The table below lists the Young's modulus, bulk modulus, elastic constant C13 and volume per atom of 12 crystals of two elements, all calculated with PBE in CP2K.

| crystal | Young's modulus (GPa) | bulk modulus (GPa) | C13 (GPa) | volume per atom (Å³) |
|---|---|---|---|---|
| HfB2 (P6/mmm) | 558.4 | 251 | 120.2 | 9.90 |
| WO2 (rutile) | 393.8 | 291 | 152.9 | 11.13 |
| ZrO2 (P4_2/mnm) | 238.6 | 198 | 140.3 | 13.05 |
| NiW (P4/mmm) | 274.8 | 262 | 200.7 | 13.37 |
| GeO2 (P3_221) | 62.5 | 40 | 25.4 | 14.18 |
| CaH2 (rutile) | 35.4 | 39 | 27.2 | 15.34 |
| TaP (I4_1md) | 300.9 | 205 | 132.4 | 15.83 |
| TaRe2 (I4/mmm) | 373.4 | 308 | 215.6 | 15.85 |
| La2O3 (P-3m1) | 100.6 | 115 | 77.7 | 16.85 |
| SiGe3 (P-4m2) | 121.1 | 67 | 41.1 | 23.00 |
| SiGe7 (P3m1) | 113.2 | 63 | 22.6 | 23.48 |
| HgTe (P3_221) | 24.9 | 20 | 15.3 | 33.48 |

The highest elastic constant C13 belongs to TaRe2 (215.6 GPa), the lowest elastic constant C13 to HgTe (15.3 GPa). The bulk modulus and the elastic constant C13 broadly move together here. Where the bulk modulus is higher, the elastic constant C13 is mostly higher too. The tendency does not hold for HfB2 and ZrO2. The bulk modulus of HfB2 is higher, 251 GPa compared with 198 GPa, but its elastic constant C13, 120.2 GPa, is lower than that of ZrO2, 140.3 GPa. Averaged over the 3 crystals that contain germanium, the elastic constant C13 is 29.7 GPa. For the remaining crystals the average is 120.3 GPa.